### Point defects in crystals that contain silicon: maximum gap near the Fermi level and maximum atomic spin moment

A table of 12 point defects in crystals that contain silicon is given below, with the maximum gap near the Fermi level and maximum atomic spin moment of each. These quantities were computed with PBEsol, and VASP was used for the calculations. A different method, PBE, had been used to relax the crystal structures before these calculations were made.

```
crystal    crystal structure                                      defect  max. gap near the Fermi level (eV)  max. spin moment of an atom (μB)
Ge2SiN4                  R3m  Ge vacancy (6-fold site), cell of 27 atoms                                 0.6                             0.469
Si3GeO8                 C2/m                  Ag-doped, cell of 36 atoms                                 2.5                             0.357
MgSiO3                   R32                Mg vacancy, cell of 39 atoms                                 4.4                             0.304
Si3N4                 P6_3/m   N vacancy (site 1 of 2), cell of 27 atoms                                 2.2                             0.101
Si3Ge3N8                  R3                Si vacancy, cell of 27 atoms                                 1.8                             0.492
HfSiO4                 F-43m                  Ag-doped, cell of 24 atoms                                 2.4                             0.176
SiO2                      P1                   B-doped, cell of 24 atoms                                 5.3                             0.301
Si3SnO8                 Immm                  Ag-doped, cell of 48 atoms                                 2.4                             0.383
SiSnC2                  P3m1                                    11.1% Bi                                 0.7                             0.232
ZnSiO3                  C2/m                   N-doped, cell of 30 atoms                                 1.6                             0.542
ZrHfSi2O8                I-4  Si vacancy (site 1 of 2), cell of 23 atoms                                 3.7                             0.590
SiGeO4                C222_1                Si vacancy, cell of 23 atoms                                 2.2                             0.797
```

For the Si vacancy in SiGeO4, the maximum atomic spin moment is largest in the table, at 0.797 μB. For the N vacancy in Si3N4, it is smallest, at 0.101 μB. A clear link between maximum atomic spin moment and maximum gap near the Fermi level is not apparent in this set of crystals. A mean maximum atomic spin moment of 0.529 μB is found for the 4 crystals that contain germanium, and one of 0.329 μB for all the others.